Overview of the calculated volume per atom and density of crystals that contain tungsten

Listed below are the volume per atom and density of 13 crystals that contain tungsten, as calculated with r2SCAN+rVV10+SOC in the unnamed code. The mean atomic mass listed in the table is obtained from the formula alone, not from the calculations.

| crystal | structure | volume per atom (Å³) | mean atomic mass (u) | density (g/cm³) |
|---|---|---|---|---|
| WO2 | P6_3/mmc | 11.32 | 71.9 | 10.551 |
| WS2 | P6_3/mmc | 18.11 | 82.7 | 7.580 |
| WTe2 | Pmn2_1 | 26.25 | 146.3 | 9.256 |
| WSiC2 | P6_3mc | 11.56 | 59.0 | 8.470 |
| AlWN2 | P3m1 | 11.00 | 59.7 | 9.010 |
| WSeS | P-6m2 | 19.35 | 98.3 | 8.437 |
| WMoN2 | P3m1 | 11.61 | 77.0 | 11.004 |
| NbWMo2S8 | P-6m2 | 18.43 | 60.4 | 5.446 |
| WSe2 | P6_3/mmc | 20.66 | 113.9 | 9.158 |
| WSi2 | P6_222 | 13.27 | 80.0 | 10.015 |
| TaWN2 | P3m1 | 12.29 | 98.2 | 13.266 |
| WTe2 | P6_3/mmc | 25.68 | 146.3 | 9.465 |
| WTe2 | Pa-3 | 24.52 | 146.3 | 9.912 |

In most cases, the volume per atom is larger where the mean atomic mass is higher. An exception to this tendency is provided by TaWN2 and NbWMo2S8: TaWN2 has the higher mean atomic mass of the two (98.2 u against 60.4 u), yet its volume per atom (12.29 Å³) is smaller than that of NbWMo2S8 (18.43 Å³).